**Crystals that contain antimony: band gaps**

Here we consider 17 crystals that contain antimony and report their band gaps, which were calculated at the TASK level with GPAW. Before these calculations, the crystal structures had been relaxed with PBE. Note that the mean atomic mass is determined by the composition, not by the calculations.

| crystal | band gap (eV) | mean atomic mass (u) |
|---|---|---|
| AlSb (zinc blende) | 2.2 | 74.37 |
| Rb3Au3Sb2 (R-3m) | 2.1 | 136.35 |
| Al3InSb4 (Pmm2) | 1.7 | 85.35 |
| AlGaSbAs (R3m) | 1.3 | 73.35 |
| GaAlSb2 (P-4m2) | 1.1 | 85.06 |
| Ga7Sb3P4 (Cm) | 1.0 | 69.80 |
| BiSb3Te4Se2 (Pm) | 1.0 | 124.26 |
| Sc2BiSbTe4Se2 (Pm) | 0.9 | 108.90 |
| GaAlSb2 (R3m) | 0.9 | 85.06 |
| Li2SbH2Cl (Pm) | 0.8 | 28.85 |
| SrIn2SbP (P6_3mc) | 0.6 | 94.00 |
| Ga2SbAs (P-4m2) | 0.5 | 84.03 |
| InGe2SbTe5 (Cm) | 0.5 | 113.32 |
| GaInSbP (Pmm2) | 0.3 | 84.32 |
| Ga3SbAs2 (Cm) | 0.2 | 80.13 |
| InSb (wurtzite) | 0.2 | 118.29 |
| GaInSbAs (Cm) | 0.0 | 95.31 |

Within this table, the mean atomic mass and the band gap show no clear relation to each other. The 5 crystals that contain aluminium have a mean band gap of 1.4 eV, compared with 0.7 eV for the rest. With mean atomic masses of 74.37 u and 73.35 u, AlSb and AlGaSbAs are almost alike in this respect, but their band gaps, 2.2 eV and 1.3 eV, are clearly apart.